**Volume per atom, formation energy and density computed for crystals of three elements**

For 9 crystals of three elements we compute the volume per atom, formation energy and density with MACE-MPA-0, using MACE, and collect the results in the table below. Unlike the other columns, the mean atomic mass requires no calculation, since the formula determines it.

| crystal | mean atomic mass (u) | volume per atom (Å³) | formation energy (eV/atom) | density (g/cm³) |
|---|---|---|---|---|
| HgPbSe2 (P-4m2) | 141 | 36.050 | -0.28 | 6.51 |
| SnSb2Te4 (I-4m2) | 125 | 34.007 | -0.11 | 6.09 |
| Si8GeSn3 (P31m) | 54 | 24.235 | 0.12 | 3.73 |
| Sn4S7O (R3m) | 60 | 22.957 | -0.51 | 4.31 |
| YGa5Co (P4/mmm) | 71 | 17.484 | -0.48 | 6.74 |
| Ni3Pd2Pt3 (Pmmm) | 122 | 13.934 | -0.04 | 14.51 |
| MnAl2Re3 (Amm2) | 111 | 13.841 | -0.25 | 13.35 |
| ZrInN2 (P4/nmm) | 59 | 12.885 | -0.65 | 7.54 |
| ZrNb5N6 (P-6m2) | 53 | 11.050 | -1.21 | 8.01 |

Crystals with a larger volume per atom mostly have a lower density. Compare HgPbSe2 with Si8GeSn3. The volume per atom of HgPbSe2 is larger (36.050 Å³ against 24.235 Å³), while its density is higher (6.51 g/cm³ against 3.73 g/cm³).

Although the atoms of HgPbSe2 occupy more room than those of Si8GeSn3, HgPbSe2 has the higher density. Its atoms are heavier on average, 141 u against 54 u, and this outweighs the larger volume per atom. The density spans a range from 3.73 g/cm³ for Si8GeSn3 to 14.51 g/cm³ for Ni3Pd2Pt3.